Using HSE06 in the unnamed plane-wave code, the band gaps were calculated for 12 crystals that contain oxygen, and the results are tabulated below. All structures were relaxed with PBEsol before these calculations. The mean atomic mass is fixed by the formula and does not depend on the calculations.

```
crystal,structure,band gap (eV),mean atomic mass (u)
Y2O3,Ia-3,5.741,45.2
ZrHf2TiO8,I-4,5.167,52.0
Ba3SrZr2Hf2O12,I4mm,4.913,61.6
KScTi2O6,Amm2,4.030,27.6
Ba2TaBiO6,Pmm2,2.888,76.1
CeTeO,half-Heusler,1.494,94.6
MoSe3O12,P4,1.019,32.8
Ca3SnO,Pm-3m,0.350,51.0
Ta2NbVO8,Imm2,0.000,52.8
CaRuO3,cubic perovskite,0.000,37.8
TiFePb2O6,P4/mmm,0.000,61.4
SrCaRu2O6,P4_2/mcm,0.000,42.6
```

Sorting by band gap does not bring the mean atomic mass into any clear order. Crystals that contain calcium (3 in the table) average 0.117 eV in band gap, and the rest 2.806 eV.

Not all of these crystals need be makeable, as calculations of this kind do not show that, and some exist only on paper.